The table below lists the density of states near the Fermi level, mean nearest-neighbour distance and density I have calculated so far for 11 crystals that contain selenium, using rev-vdW-DF2 in Quantum ESPRESSO. The column of mean atomic mass is derived from the formula of each crystal rather than calculated.

```
crystal,DOS within 0.2 eV of the Fermi level (states/eV per atom),mean nearest-neighbour distance (Å),mean atomic mass (u),density (g/cm³)
ZrTiSe4 (P2/m),0.222,2.5972,75.83,5.396
RuSe2 (P6_3/mmc),0.996,2.4953,86.34,7.061
Cu2SeI2 (Pmmm),0.973,2.4451,91.97,5.026
NbMoTe2SeS (P3m1),0.615,2.6047,92.51,6.734
SnSe (NiAs type),0.170,3.0341,98.84,5.923
PtMoSe4 (P2/m),0.604,2.5403,101.15,7.917
TiTaTe2Se2 (P3m1),0.666,2.6562,106.99,7.128
TiWTe2Se2 (P-6m2),0.525,2.6625,107.47,7.554
Cd2TeSe (P4/nmm),0.363,2.8341,107.85,7.028
HfSnTe2Se2 (Pm),0.275,2.7503,118.39,6.708
TaWTe2Se2 (P-6m2),0.555,2.6754,129.66,9.059
```

The density of states near the Fermi level ranges from 0.170 states/eV per atom for SnSe to 0.996 states/eV per atom for RuSe2. On the whole, a smaller mean nearest-neighbour distance is mostly found in the crystals whose density of states near the Fermi level is higher. The trend does not hold for TaWTe2Se2 and ZrTiSe4. Although the density of states near the Fermi level of TaWTe2Se2 is higher (0.555 states/eV per atom compared with 0.222 states/eV per atom), its mean nearest-neighbour distance of 2.6754 Å is larger than the 2.5972 Å of ZrTiSe4.